We calculated the work function and density of states near the Fermi level of 8 sheets that contain molybdenum with r2SCAN+rVV10 in VASP, and the table summarizes the results. All structures used here were first relaxed with r2SCAN+D3(BJ).

\begin{tabular}{lrrr}
\hline
crystal & form & work function (eV) & DOS within 0.2 eV of the Fermi level (states/eV per atom) \\
\hline
VWMoS6 & single layer & 5.926 & 0.376 \\
TaWMo2S8 & 2 layers & 5.940 & 0.258 \\
TaMoSe4 & 2 layers & 5.664 & 0.522 \\
ReMoS4 & single layer & 4.592 & 0.535 \\
MoTe2 & 2 layers & 4.721 & 0.198 \\
NbMoS4 & single layer & 6.188 & 0.452 \\
NbMoSe4 & 2 layers & 5.732 & 0.551 \\
WMoTe4 & 2 layers & 4.702 & 0.161 \\
\hline
\end{tabular}

Looking at the work function column, the largest value is 6.188 eV for NbMoS4 and the smallest is 4.592 eV for ReMoS4. The density of states near the Fermi level and the work function do not appear to be related in any clear way for these crystals.